Crystals with the antifluorite structure: mean nearest-neighbour distance and density

This file holds mean nearest-neighbour distance and density for 8 crystals with the antifluorite structure. The values come from PW91 calculations run in GPAW. Note on mean atomic mass: it is derived from the formula alone.

```
crystal  mean atomic mass (u)  mean nearest-neighbour distance (Å)  density (g/cm³)
Al2Pt                   83.01                                 2.58              7.9
Al2Au                   83.64                                 2.63              7.5
Al2Pd                   53.46                                 2.57              5.1
Mg2Sn                   55.77                                 2.94              3.5
Na2Te                   57.86                                 3.17              2.9
K2Te                    68.60                                 3.55              2.5
K2Se                    52.39                                 3.34              2.3
K2S                     36.75                                 3.22              1.8
```

Sorting by mean nearest-neighbour distance roughly reverses the order by density. Crystals with a larger mean nearest-neighbour distance mostly have a lower density. Compare K2Te and K2S. K2Te has the larger mean nearest-neighbour distance, 3.55 Å against 3.22 Å. But its density is higher, 2.5 g/cm³ against 1.8 g/cm³.